### Crystals of three elements: density and volume per atom

Below are density and volume per atom for 19 crystals of three elements, as obtained from calculations with SevenNet-l3i5 in SevenNet 0.13.0. Mean atomic masses are derived from the formulas, not from the calculations.

| crystal | structure | density (g/cm³) | mean atomic mass (u) | volume per atom (Å³) |
|---|---|---|---|---|
| TiSO5 | Pnma | 2.7 | 22.8 | 14.12 |
| Mg2CdO3 | P3m1 | 4.2 | 34.8 | 13.81 |
| ScSbO4 | I-4 | 2.3 | 38.5 | 27.19 |
| Ga4InN5 | Imm2 | 6.1 | 46.4 | 12.55 |
| Zr4TiN5 | R-3m | 6.8 | 48.3 | 11.76 |
| ZrNbC2 | P4/nmm | 7.0 | 52.0 | 12.33 |
| HfMnO3 | R3c | 7.6 | 56.3 | 12.34 |
| HfSiC2 | P3m1 | 7.2 | 57.6 | 13.29 |
| MnCoNi6 | P4/mmm | 8.7 | 58.3 | 11.07 |
| HfTaO4 | P4/mmm | 10.8 | 70.6 | 10.81 |
| Mn2FeSn | Ama2 | 8.4 | 71.1 | 13.98 |
| Lu2MgS4 | spinel | 5.0 | 71.8 | 23.78 |
| SiGeSn | Cm | 4.7 | 73.1 | 25.89 |
| TaNbCo6 | P-6m2 | 10.8 | 78.4 | 12.06 |
| Hf3TiN4 | Imm2 | 11.8 | 79.9 | 11.27 |
| Ni2HgSi | P4/mmm | 10.7 | 86.5 | 13.46 |
| Cd2PbS3 | Imm2 | 5.0 | 88.0 | 29.19 |
| AgSbTe2 | P4/mmm | 7.0 | 121.2 | 28.75 |
| K2Pb3Bi | R-3m | 6.8 | 151.5 | 36.89 |

Crystals with a higher density tend to have a smaller volume per atom. The tendency does not hold for Ni2HgSi compared with Zr4TiN5. With density values of 10.7 g/cm³ and 6.8 g/cm³, their volumes per atom are 13.46 Å³ and 11.76 Å³, so the volume per atom of Ni2HgSi is larger. Comparing Ni2HgSi and Zr4TiN5: Ni2HgSi has the larger volume per atom but also the heavier atoms on average (86.5 u against 48.3 u). Since density is mean atomic mass divided by volume per atom, the mass difference decides, and Ni2HgSi is denser. Mean density: 4.2 g/cm³ for the 3 crystals that contain sulfur, 7.6 g/cm³ for the remaining ones.